For 8 crystals of space group P6_222 that contain silicon, the density and lattice parameter a given below were calculated with MACE-MPA-0 using MACE 0.3.16. The mean atomic mass is given by the composition alone and requires no calculation of the crystal.

| crystal | density (g/cm³) | mean atomic mass (u) | a (Å) |
|---|---|---|---|
| MoSi2 | 6.250 | 50.7 | 4.6344 |
| WSi2 | 9.913 | 80.0 | 4.6104 |
| TiSi2 | 4.138 | 34.7 | 4.7247 |
| NbSi2 | 5.621 | 49.7 | 4.7934 |
| SiO2 | 2.378 | 20.0 | 5.0992 |
| VSi2 | 4.697 | 35.7 | 4.5582 |
| CrSi2 | 5.033 | 36.1 | 4.4485 |
| TaSi2 | 9.076 | 79.0 | 4.7615 |

The lattice parameter a ranges from 4.4485 Å for CrSi2 to 5.0992 Å for SiO2. The lattice parameter a does not follow the mean atomic mass in any evident manner here. Moving down the group in the series VSi2 4.5582 Å, NbSi2 4.7934 Å, TaSi2 4.7615 Å alters the lattice parameter a without a consistent rise or fall.